**Table of formation energy, mean nearest-neighbour distance and density for crystals that contain tellurium**

The table lists 10 crystals that contain tellurium with their formation energy, mean nearest-neighbour distance and density. Every value comes from my PET-OMat-S calculations in UPET.

| crystal | structure | formation energy (eV/atom) | mean nearest-neighbour distance (Å) | density (g/cm³) |
|---|---|---|---|---|
| Ag3BiTe4 | C2/m | -0.088 | 2.869 | 7.65 |
| CdHg4Te5 | I-4m2 | -0.219 | 2.883 | 6.98 |
| MgZnHgTe3 | P3m1 | -0.485 | 2.758 | 5.54 |
| In2HgTe4 | Aem2 | -0.299 | 2.838 | 5.94 |
| ZnCdTe2 | Pmc2_1 | -0.461 | 2.727 | 5.48 |
| IrTe2 | C2/m | -0.282 | 2.658 | 10.01 |
| Cd8Te3SeS4 | P3m1 | -0.538 | 2.634 | 5.11 |
| NaLiBi2Te4 | I-4m2 | -0.478 | 3.137 | 6.25 |
| SnPb4Te2S3 | I4mm | -0.437 | 2.962 | 7.19 |
| Hg4TeSe2S | Pm | -0.151 | 2.674 | 7.42 |

Ag3BiTe4 comes out on top in formation energy at -0.088 eV/atom, while Cd8Te3SeS4 sits at the bottom with -0.538 eV/atom. I see a general trend: a higher formation energy usually comes with a higher density. An exception I noticed is Hg4TeSe2S: its formation energy of -0.151 eV/atom is above the -0.282 eV/atom of IrTe2, but its density, 7.42 g/cm³, is lower than the 10.01 g/cm³ I get for IrTe2.